We calculated the defect formation energy and density of states near the Fermi level of 11 point defects in crystals that contain phosphorus with PBEsol, using Quantum ESPRESSO. The table collects the results.

| crystal | crystal structure | defect | defect formation energy (eV) | DOS within 0.4 eV of the Fermi level (states/eV per atom) |
|---|---|---|---|---|
| AlGa3PN3 | P3m1 | N vacancy (site 3 of 3), cell of 31 atoms | 2.906 | 0.119 |
| In2PN | P3m1 | P-on-In antisite (next to 3 N and 1 P), cell of 36 atoms | 1.188 | 0.167 |
| Al2InAuP4 | Pmm2 | P-on-Au antisite, cell of 32 atoms | -0.769 | 0.252 |
| Au2PbP2 | Cmcm | P vacancy, cell of 29 atoms | 2.249 | 0.309 |
| Ga3Sb2P | P3m1 | Ga vacancy (next to 4 Sb), cell of 23 atoms | 1.696 | 0.319 |
| NiMoP2 | P-3m1 | P-on-Mo antisite, +0.8% biaxial strain in the (0001) plane, cell of 36 atoms | 2.813 | 0.365 |
| ScRuP | P-62m | P-on-Ru antisite, cell of 27 atoms | 1.295 | 0.381 |
| WP | WC type | P-on-W antisite, cell of 36 atoms | 3.664 | 0.386 |
| ScAl2P3 | P-6m2 | Al vacancy, cell of 23 atoms | 3.239 | 0.488 |
| TaWMo4P6 | Pmm2 | P vacancy (site 3 of 4), cell of 23 atoms | 3.539 | 0.522 |
| Li2Fe2AsP | Cmm2 | Fe-on-P antisite, +1% biaxial strain in the (110) plane, cell of 24 atoms | 4.070 | 0.602 |

The density of states near the Fermi level ranges from 0.119 states/eV per atom for the N vacancy in AlGa3PN3 up to 0.602 states/eV per atom for the Fe-on-P antisite in Li2Fe2AsP. Crystals with a higher density of states near the Fermi level mostly have a higher defect formation energy too. The P-on-Ru antisite in ScRuP and the N vacancy in AlGa3PN3 go against this. The P-on-Ru antisite in ScRuP has the higher density of states near the Fermi level, 0.381 states/eV per atom to 0.119 states/eV per atom, while its defect formation energy of 1.295 eV is lower than the 2.906 eV of the N vacancy in AlGa3PN3. The P-on-Ru antisite in ScRuP and the P-on-W antisite in WP have nearly the same density of states near the Fermi level, 0.381 states/eV per atom and 0.386 states/eV per atom, but clearly different defect formation energies: 1.295 eV against 3.664 eV.